# Band gaps of crystals of space group R-3c that contain sulfur, calculated

Calculated values of band gaps follow for 6 crystals of space group R-3c that contain sulfur. Method: PBEsol. Program: FLEUR. The calculations do not give the mean atomic mass. The formula fixes it.

```json
[
  {"crystal": "Fe2S3", "band gap (eV)": 0.00, "mean atomic mass (u)": 41.57},
  {"crystal": "Zr3S", "band gap (eV)": 0.00, "mean atomic mass (u)": 76.43},
  {"crystal": "In2S3", "band gap (eV)": 0.48, "mean atomic mass (u)": 65.16},
  {"crystal": "Ga2S3", "band gap (eV)": 0.48, "mean atomic mass (u)": 47.13},
  {"crystal": "SO3", "band gap (eV)": 1.83, "mean atomic mass (u)": 20.01},
  {"crystal": "Al2S3", "band gap (eV)": 2.39, "mean atomic mass (u)": 30.03}
]
```

Crystals with a larger band gap mostly have a lower mean atomic mass. In2S3 and Fe2S3 do not fit. With 0.48 eV against 0.00 eV, In2S3 has the larger band gap. Its mean atomic mass, 65.16 u, is nonetheless higher than that of Fe2S3, 41.57 u.

With PBEsol, calculated band gaps usually come out smaller than measured ones.